Titanium-doped crystals: substitution energy and density of states near the Fermi level

This table covers 11 titanium-doped crystals. The columns give substitution energy and density of states near the Fermi level, calculated with PBE in GPAW 26.7.0.

| crystal | crystal structure | defect | substitution energy (eV) | DOS within 0.4 eV of the Fermi level (states/eV per atom) |
|---|---|---|---|---|
| HfC | rock salt | Ti-doped, cell of 32 atoms | 0.59 | 0.14 |
| TaNb3Al12 | Pmmm | Ti-doped, cell of 32 atoms | 0.11 | 0.21 |
| HfTa2C3 | P-3m1 | Ti-doped, cell of 24 atoms | 0.30 | 0.30 |
| Zr2HfCN2 | P3m1 | Ti-doped, cell of 24 atoms | 0.41 | 0.31 |
| MoGe2 | I4/mmm | Ti-doped, cell of 27 atoms | -0.50 | 0.33 |
| NbC | I4/mmm | Ti-doped, +0.75% biaxial strain in the (001) plane, cell of 32 atoms | -0.57 | 0.37 |
| Hf5Si3N | P6_3/mcm | Ti-doped, cell of 36 atoms | -0.33 | 0.38 |
| VB2 | P6/mmm | Ti-doped, cell of 24 atoms | -0.92 | 0.40 |
| HfV2MoO8 | Cmmm | Ti-doped, cell of 24 atoms | -2.12 | 0.41 |
| HfW2 | cubic Laves | Ti-doped, cell of 24 atoms | 0.64 | 0.46 |
| ZrHfW4 | F-43m | Ti-doped, cell of 24 atoms | 0.66 | 0.49 |

Ti-doped ZrHfW4 has the highest substitution energy in the table, 0.66 eV. The lowest substitution energy belongs to Ti-doped HfV2MoO8, with -2.12 eV. The density of states near the Fermi level and the substitution energy show no clear relation in this table.